Crystals of two elements: longitudinal speed of sound and bulk modulus

For 11 crystals of two elements we calculated the longitudinal speed of sound and bulk modulus with MACE-MPA-0, using MACE. The results are collected in the table below.

```
crystal              longitudinal speed of sound (km/s)  bulk modulus (GPa)
CaSn3 (Cu3Au type)                                 3.30                  42
PbSe (rock salt)                                   3.05                  44
TlSb2 (P6/mmm)                                     2.58                  44
ThNi2 (cubic Laves)                                3.40                 108
V4Pd5 (I4/mmm)                                     5.04                 158
Ni4N (P-43m)                                       4.87                 169
CuPt (P4/mmm)                                      4.05                 171
TaNb (CsCl type)                                   4.02                 174
Ni3Pd (R-3m)                                       5.74                 201
CoRu (P2/m)                                        6.43                 246
Ta6C5 (C2/m)                                       6.05                 300
```

Broadly speaking, the longitudinal speed of sound follows the bulk modulus: where one is higher, the other is usually higher. The comparison of TaNb with V4Pd5 runs counter to this trend. Although TaNb has the higher bulk modulus of the two (174 GPa against 158 GPa), its longitudinal speed of sound is lower (4.02 km/s against 5.04 km/s).